### The elastic constant C11, Poisson's ratio and maximum zone-centre phonon frequency without LO shift of crystals of four elements

For 14 crystals of four elements, the elastic constant C11, Poisson's ratio and maximum zone-centre phonon frequency without LO shift were computed with PBE+D3(BJ) in VASP 6.6.1, and the results appear in the table.

| crystal | structure | C11 (GPa) | Poisson's ratio | max. phonon at Γ, no LO shift (cm⁻¹) |
|---|---|---|---|---|
| LaBiTe2O | P4/nmm | 106 | 0.336 | 407.49 |
| InBAsN | P-6m2 | 301 | 0.322 | 722.81 |
| YBiS2O | P4/nmm | 154 | 0.305 | 516.10 |
| InSbI3Cl3 | P3 | 31 | 0.277 | 234.91 |
| MgAl2Se2S2 | R-3m | 97 | 0.272 | 575.76 |
| GaIn3Se2S2 | P3m1 | 74 | 0.266 | 283.24 |
| GaTlSeS | P3m1 | 69 | 0.266 | 284.18 |
| Sb2Te2ICl | P3m1 | 52 | 0.259 | 200.99 |
| LuTlPI | R3m | 69 | 0.249 | 263.18 |
| Bi2Sb2Te3S3 | R3m | 90 | 0.249 | 239.54 |
| Bi2IBrO2 | P4mm | 110 | 0.240 | 441.34 |
| Ga4TeSeS2 | P3m1 | 93 | 0.234 | 319.02 |
| ZrHfSeS3 | P3m1 | 136 | 0.213 | 331.26 |
| W2Mo2SeS7 | P3m1 | 237 | 0.202 | 465.28 |

Broadly, the crystals with the higher maximum zone-centre phonon frequencies without LO shift were also those with the higher elastic constants C11. Not every pair followed this tendency. MgAl2Se2S2 had the higher maximum zone-centre phonon frequency without LO shift (575.76 cm⁻¹ against 331.26 cm⁻¹ for ZrHfSeS3), yet its elastic constant C11 was lower: 97 GPa against 136 GPa.